Calculated minimum direct gaps for crystals of three elements

For 8 crystals of three elements we calculated the minimum direct gaps with AM05, using Quantum ESPRESSO, and the results are collected in the following table. The geometries were not relaxed in this step, but earlier with PBEsol. Note for the mean atomic mass: it comes from the formula alone, not from the calculations.

\begin{tabular}{lrrr}
\hline
crystal & structure & mean atomic mass (u) & minimum direct gap (eV) \\
\hline
LiSb3O8 & P2\_1/c & 41.68 & 1.1 \\
Al4InP5 & R3m & 37.76 & 2.0 \\
NaLaSe2 & R-3m & 79.96 & 2.6 \\
LiCu7O4 & C2/m & 42.98 & 0.9 \\
La2MoO6 & I-42m & 52.20 & 3.7 \\
LiAg7O4 & C2/m & 68.84 & 0.5 \\
MgPbO2 & P4/nmm & 65.88 & 1.8 \\
ZrHfO4 & R-3m & 55.62 & 3.7 \\
\hline
\end{tabular}

We see no clear link between the mean atomic mass and the minimum direct gap among these crystals. The mean minimum direct gap is 0.8 eV for the 3 crystals that contain lithium and 2.8 eV for those that do not.